### Computed values of surface energy and mean nearest-neighbour distance for films that contain indium

For 14 films that contain indium, the surface energy and mean nearest-neighbour distance were calculated with PET-OMAD-S, using UPET, and the results are collected in the following table.

| crystal | crystal structure | film | surface energy (J/m²) | mean nearest-neighbour distance (Å) |
|---|---|---|---|---|
| Sc4InN5(100) | C2/m | 13.8 Å | 3.22 | 2.125 |
| YScInN3(11-20) | P3m1 | 6.7 Å | 1.98 | 2.137 |
| InAlN2(100) | Pna2_1 | 14.4 Å | 1.73 | 1.921 |
| AlInCu(110) | half-Heusler | 6.5 Å | 1.02 | 2.571 |
| In3AsN2(100) | Imm2 | 5.6 Å | 0.90 | 2.192 |
| InAu3(100) | Pmmn | 4.7 Å | 0.78 | 2.906 |
| Ga2In3P5(100) | I-4m2 | 6.1 Å | 0.78 | 2.442 |
| Al2InAs3(11-20) | P3m1 | 6.2 Å | 0.69 | 2.476 |
| Ga2InAs2P(100) | I-4m2 | 6.1 Å | 0.67 | 2.443 |
| AlInAs2(11-20) | R3m | 8.3 Å | 0.59 | 2.509 |
| GaIn3As4(010) | Cm | 8.5 Å | 0.52 | 2.539 |
| GaInSbAs(010) | Pmm2 | 6.6 Å | 0.52 | 2.609 |
| InCuTe2(010) | C2/m | 6.2 Å | 0.45 | 2.705 |
| GaIn2Sb3(010) | Imm2 | 20.3 Å | 0.44 | 2.712 |

Of the crystals listed, Sc4InN5(100) has the highest surface energy (3.22 J/m²), while GaIn2Sb3(010) has the lowest surface energy (0.44 J/m²). If the crystals are compared pairwise, the one with the larger mean nearest-neighbour distance mostly has the lower surface energy. An exception to this is found in InAu3(100) and GaIn3As4(010). The mean nearest-neighbour distance of InAu3(100) is larger (2.906 Å against 2.539 Å), yet its surface energy is higher, at 0.78 J/m² compared with 0.52 J/m². Likewise, the tendency is not followed by AlInCu(110) and Ga2InAs2P(100). For AlInCu(110), a mean nearest-neighbour distance of 2.571 Å is found, against 2.443 Å for Ga2InAs2P(100), while the surface energy of AlInCu(110) (1.02 J/m²) is higher than that of Ga2InAs2P(100) (0.67 J/m²). The table may be divided into the 4 crystals that contain nitrogen and the others. The mean surface energy is 1.96 J/m² in the first group and 0.65 J/m² in the second. A similar mean nearest-neighbour distance does not guarantee a similar surface energy. For Sc4InN5(100) and YScInN3(11-20), the mean nearest-neighbour distance is 2.125 Å and 2.137 Å, but the surface energy is 3.22 J/m² and 1.98 J/m².